Films that contain tantalum: surface energy, density of states near the Fermi level and work function

For 15 films that contain tantalum, the table gives the surface energy, density of states near the Fermi level and work function as calculated with PBEsol in VASP.

| crystal | crystal structure | film | surface energy (J/m²) | DOS within 0.2 eV of the Fermi level (states/eV per atom) | work function (eV) |
|---|---|---|---|---|---|
| Ta2W(100) | Fmmm | 4.8 Å | 3.3 | 0.8 | 3.715 |
| TaMo(100) | Cmmm | 9.6 Å | 3.6 | 1.2 | 3.980 |
| Ta5As4(110) | I4/m | 13.8 Å | 1.1 | 0.4 | 4.057 |
| TaW(100) | Cmmm | 14.4 Å | 3.8 | 0.9 | 4.110 |
| TaNbCN(11-20) | R-3m | 4.7 Å | 3.1 | 0.6 | 4.194 |
| TiTaWC3(11-20) | P3m1 | 4.6 Å | 3.5 | 0.6 | 4.269 |
| Ta2NbC3(10-10) | P-3m1 | 8.2 Å | 3.6 | 0.4 | 4.280 |
| Ta3Si2Ge4(001) | C222 | 6.7 Å | 2.0 | 1.0 | 4.294 |
| TiTaO4(010) | Cmmm | 13.5 Å | 0.6 | 0.4 | 4.316 |
| Ta3Ru(110) | P4/mmm | 4.5 Å | 2.8 | 1.1 | 4.479 |
| Ti2TaAl3(110) | Pmmm | 6.9 Å | 2.0 | 1.0 | 4.479 |
| TaGa3(100) | I4/mmm | 9.5 Å | 1.7 | 0.4 | 4.510 |
| ZrTa2C3(10-10) | P-3m1 | 8.3 Å | 3.9 | 0.3 | 4.513 |
| TaNbMo2(110) | Heusler | 9.0 Å | 2.9 | 0.9 | 4.589 |
| TaW3(010) | Cmmm | 4.5 Å | 3.3 | 1.2 | 4.738 |

We find no clear connection between the surface energy and the work function of these crystals. ZrTa2C3(10-10) has the highest surface energy in the table (3.9 J/m²), and TiTaO4(010) has the lowest surface energy (0.6 J/m²).